## Ionisation energy and band gap across a set of films that contain cadmium

The table below lists the ionisation energy and band gap of 6 films that contain cadmium. All values were calculated with MS2 in GPAW 26.7.0. The atomic positions and cell shapes come from an earlier relaxation with PBEsol.

| crystal | crystal structure | film | ionisation energy (eV) | band gap (eV) |
|---|---|---|---|---|
| Cd2AsI(11-20) | R3m | 4.5 Å | 5.641 | 2.366 |
| CdTe(10-10) | wurtzite | 4.0 Å | 5.390 | 1.944 |
| CdHgTeSe(11-20) | R3m | 6.7 Å | 5.351 | 1.124 |
| Cd2TeSe(11-20) | R3m | 11.1 Å | 5.531 | 1.452 |
| CdZnS2(11-20) | P3m1 | 7.9 Å | 6.297 | 2.535 |
| ZnCdTe2(110) | I-42d | 11.1 Å | 5.325 | 1.742 |

Of all the crystals in the table, CdZnS2(11-20) has the largest band gap, at 2.535 eV, and CdHgTeSe(11-20) has the smallest band gap, at 1.124 eV. In this table, a larger band gap mostly comes with a higher ionisation energy. We should read this as a tendency, since not every pair of crystals follows it. CdTe(10-10) does not follow this pattern. Its band gap of 1.944 eV is larger than the 1.452 eV of Cd2TeSe(11-20), yet its ionisation energy, 5.390 eV, is lower than that of Cd2TeSe(11-20) (5.531 eV).